### Crystals of three elements: calculated density of states near the Fermi level and degree of spin polarisation near the Fermi level

The table below contains 15 crystals of three elements, together with their density of states near the Fermi level and degree of spin polarisation near the Fermi level as calculated in CP2K with PBE. Before these calculations, the structures were relaxed with PBEsol. Unlike the other columns, the mean atomic mass is not calculated but taken from the formula.

```
crystal	structure	mean atomic mass (u)	DOS within 0.2 eV of the Fermi level (states/eV per atom)	degree of spin polarisation (%)
FeCoNi	Imm2	58	1.039	70.8
KCoF3	cubic perovskite	31	0.923	100.0
Mn3InN	Pm-3m	59	0.872	17.5
CoCu2Ag	P2	73	0.829	63.6
Cr3ReSi4	R3	57	0.760	17.2
Fe3Ni3C2	C2	46	0.717	31.3
Fe3Mo3Sn2	R-3m	87	0.700	9.4
MnAlIn	Fmmm	66	0.578	17.9
ZrCoN2	R-3m	45	0.568	98.2
Fe3PtB4	Imm2	51	0.537	61.2
Fe3NiB4	Imm2	34	0.471	56.2
MnCoB2	Pmn2_1	34	0.462	48.9
Mn2ZnTe3	P-3m1	93	0.447	11.0
MnW2B2	P4/mbm	89	0.404	1.6
Hf4CrN5	I4/m	84	0.376	20.4
```

The degree of spin polarisation near the Fermi level broadly runs against the mean atomic mass: where the mean atomic mass is higher, the degree of spin polarisation near the Fermi level is mostly lower. One exception concerns FeCoNi and MnCoB2. The mean atomic mass is higher for FeCoNi (58 u) than for MnCoB2 (34 u), while the degree of spin polarisation near the Fermi level of FeCoNi, at 70.8 %, is higher than that of MnCoB2, at 48.9 %. For FeCoNi and Mn3InN, the mean atomic mass is nearly equal (58 u and 59 u), while the degree of spin polarisation near the Fermi level differs markedly (70.8 % and 17.5 %).